Listed here are 10 crystals of space group Pmm2 that contain oxygen together with their mean nearest-neighbour distance and band gap, which were obtained from PBE calculations in SIESTA.

```
crystal,mean nearest-neighbour distance (Å),band gap (eV)
KLaZr2O6,2.1995,3.2
BaSrZr2O6,2.2460,3.1
BaZrSnPbO6,2.2227,2.5
Ba3HfTi2O9,2.1349,2.1
Ba2In2O5,2.2416,0.5
CsInSO,2.4308,0.2
CsAlSO,2.2473,0.2
AuSn2PO6,2.0046,0.0
TiFeSb2O6,1.9528,0.0
CsGaSO,2.2915,0.0
```

No clear relation between the band gap and the mean nearest-neighbour distance is apparent in this table. In CsAlSO 0.2 eV, CsGaSO 0.0 eV, CsInSO 0.2 eV, only one element changes, moving down its group, yet the band gap neither rises nor falls all the way. Compared with measurement, band gaps from PBE are usually too small.